The table lists 18 crystals that contain caesium. For each one it gives the mean nearest-neighbour distance and maximum zone-centre phonon frequency without LO shift. All values were calculated with PBEsol in the unnamed code.

| crystal | mean nearest-neighbour distance (Å) | max. phonon at Γ, no LO shift (cm⁻¹) |
|---|---|---|
| CsSrI3 (cubic perovskite) | 3.4270 | 146 |
| Cs2HfI6 (Fm-3m) | 3.1052 | 151 |
| Cs5RbCl6 (P-3m1) | 3.4096 | 151 |
| Cs4ZrHfI12 (R-3m) | 3.1119 | 198 |
| Cs2NaYBr6 (Fm-3m) | 3.0061 | 201 |
| Cs2OsBr6 (Fm-3m) | 2.7598 | 218 |
| CsRbCuBr4 (I-4m2) | 2.7151 | 232 |
| CsLaS2 (R-3m) | 3.0413 | 238 |
| Cs2NF (Imm2) | 2.8464 | 244 |
| CsCu3S2 (C2/m) | 2.4461 | 326 |
| Cs4CdAsP (R3m) | 3.0861 | 328 |
| Cs2AgPdF6 (Fm-3m) | 2.2996 | 421 |
| CsHgMoS4 (F-43m) | 2.5850 | 455 |
| CsLiMoS4 (F-43m) | 2.4949 | 497 |
| CsCuMoS4 (F-43m) | 2.4680 | 528 |
| CsNbO3 (P4mm) | 2.1050 | 852 |
| Cs2Ag2SiGeO6 (C2) | 1.9579 | 991 |
| CsPH2O4 (P2_1) | 1.4612 | 2527 |

As a rule, a higher maximum zone-centre phonon frequency without LO shift comes with a smaller mean nearest-neighbour distance. There may be exceptions. Not all crystals follow it. Cs4CdAsP has a higher maximum zone-centre phonon frequency without LO shift than Cs2OsBr6, 328 cm⁻¹ versus 218 cm⁻¹. Its mean nearest-neighbour distance, however, is larger: 3.0861 Å versus 2.7598 Å. 3 crystals in the table contain oxygen. Their mean maximum zone-centre phonon frequency without LO shift is 1457 cm⁻¹. For the others, the mean is 289 cm⁻¹. The maximum zone-centre phonon frequency without LO shift spans from 146 cm⁻¹ for CsSrI3 to 2527 cm⁻¹ for CsPH2O4.